## Single layers: work function and net spin moment per atom

The table gives calculated values of the work function and net spin moment per atom for 8 single layers. The calculations were done in GPAW 26.7.0 with LDA. A separate method, PBE, was used to relax the crystal structures before these calculations were made.

| crystal | work function (eV) | net moment per atom (μB) |
|---|---|---|
| MnSe | 4.64 | 0.644 |
| ZrHfMoSe6 | 5.54 | 0.155 |
| CoSe | 4.43 | 0.158 |
| V2WS6 | 6.15 | 0.000 |
| Hf2VSe2S4 | 5.94 | 0.119 |
| VTeSe | 5.48 | 0.316 |
| HfVSe2S2 | 5.78 | 0.169 |
| Zr2VSe2S4 | 5.94 | 0.116 |

The net spin moment per atom and the work function tend to move in opposite directions, so a larger net spin moment per atom usually comes with a smaller work function. VTeSe and CoSe go against this tendency. VTeSe has the larger net spin moment per atom of the two (0.316 μB against 0.158 μB), but its work function (5.48 eV) is larger than that of CoSe (4.43 eV). If the table is split, the 4 crystals that contain sulfur give a mean net spin moment per atom of 0.101 μB, and the remaining crystals give 0.318 μB.